### Shear modulus, bulk modulus, transverse speed of sound and density in a set of crystals that contain tungsten

The table below lists the shear modulus, bulk modulus, transverse speed of sound and density of 6 crystals that contain tungsten, all calculated with CHGNet 0.3.0 in the chgnet package.

```
crystal          shear modulus (GPa)  bulk modulus (GPa)  transverse speed of sound (km/s)  density (g/cm³)
WSi2 (P6_422)                     23                 135                              1.54             9.76
WP (WC type)                      33                 196                              1.64            12.34
MgZnW2O8 (P2)                     38                 111                              2.31             7.03
WN (wurtzite)                     38                 263                              1.66            13.82
TiW2 (Fmmm)                       44                 264                              1.76            14.18
WMo3O12 (Im-3m)                   99                 192                              4.53             4.83
```

The transverse speed of sound ranges from 1.54 km/s for WSi2 up to 4.53 km/s for WMo3O12. In general, the transverse speed of sound and the shear modulus go up together, although not in every case. This does not hold for MgZnW2O8 and TiW2, though: the transverse speed of sound of MgZnW2O8 is higher (2.31 km/s compared with 1.76 km/s), yet its shear modulus is lower than that of TiW2 (38 GPa compared with 44 GPa).